Volume per atom, elastic constant C11 and estimated Vickers hardness, calculated for crystals that contain arsenic

This table holds calculated volume per atom, elastic constant C11 and estimated Vickers hardness for 8 crystals that contain arsenic. The method was PBE, and the program was VASP 6.6.1.

```
crystal    structure  volume per atom (Å³)  C11 (GPa)  estimated Vickers hardness (GPa)
InAs            Pa-3                27.042      80.10                                 4
Al4Sb2AsP      P-42m                25.965      92.62                                 5
Ga5As4P          R3m                23.135     127.01                                 6
In4AsN3        P-43m                18.976     124.70                                 6
In5AsP4        I-4m2                27.057     103.43                                 5
Al2GaAs2N       P3m1                18.884     112.86                                 5
Al4SbAsP2      P-42m                23.652     105.02                                 6
In2AsP          P3m1                27.997      91.99                                 4
```

Where the elastic constant C11 is higher, the volume per atom is mostly smaller. The tendency fails for Ga5As4P and Al2GaAs2N: elastic constant C11 127.01 GPa against 112.86 GPa, volume per atom 23.135 Å³ against 18.884 Å³. The crystal with the higher elastic constant C11, Ga5As4P, has the larger volume per atom. Volume per atom ranges from 18.884 Å³ for Al2GaAs2N to 27.997 Å³ for In2AsP.